**Computed surface energy, mean nearest-neighbour distance and density of states near the Fermi level across films that contain titanium**

Calculated with PBE in GPAW, the surface energy, mean nearest-neighbour distance and density of states near the Fermi level of 12 films that contain titanium are collected in the table below.

| crystal | crystal structure | film | surface energy (J/m²) | mean nearest-neighbour distance (Å) | DOS within 0.2 eV of the Fermi level (states/eV per atom) |
|---|---|---|---|---|---|
| HfTi2N3(010) | Immm | 8.7 Å | 1.4 | 2.1008 | 0.5 |
| TiTaNbC3(110) | I4mm | 6.7 Å | 1.5 | 2.1391 | 0.2 |
| TiWN2(10-10) | P-3m1 | 7.4 Å | 2.1 | 2.0857 | 0.5 |
| Ti2C(001) | Fd-3m | 4.3 Å | 1.9 | 2.0943 | 0.6 |
| HfTi2C3(10-10) | P-3m1 | 10.9 Å | 4.0 | 2.1093 | 0.5 |
| TiPt(100) | Pmma | 6.9 Å | 1.8 | 2.6914 | 1.3 |
| Ti3Mo4(110) | C2/m | 4.2 Å | 2.5 | 2.4558 | 1.5 |
| TiCoSi(100) | Pnma | 12.2 Å | 2.7 | 2.3565 | 0.9 |
| TiAlAs(010) | Fdd2 | 8.9 Å | 1.5 | 2.6103 | 0.8 |
| TiMo(100) | Cmmm | 9.5 Å | 2.4 | 2.6218 | 1.4 |
| TiTaO4(100) | I-4m2 | 5.9 Å | 0.8 | 1.9180 | 0.4 |
| TiTa2C3(10-10) | P-3m1 | 8.2 Å | 3.7 | 2.0677 | 0.4 |

Crystals with a higher density of states near the Fermi level mostly have a larger mean nearest-neighbour distance as well, though not in every case. One exception: TiWN2(10-10) has the higher density of states near the Fermi level (0.5 states/eV per atom against 0.2 states/eV per atom for TiTaNbC3(110)), yet its mean nearest-neighbour distance (2.0857 Å) is smaller than that of TiTaNbC3(110) (2.1391 Å). The largest mean nearest-neighbour distance in the table belongs to TiPt(100) (2.6914 Å), the smallest to TiTaO4(100) (1.9180 Å).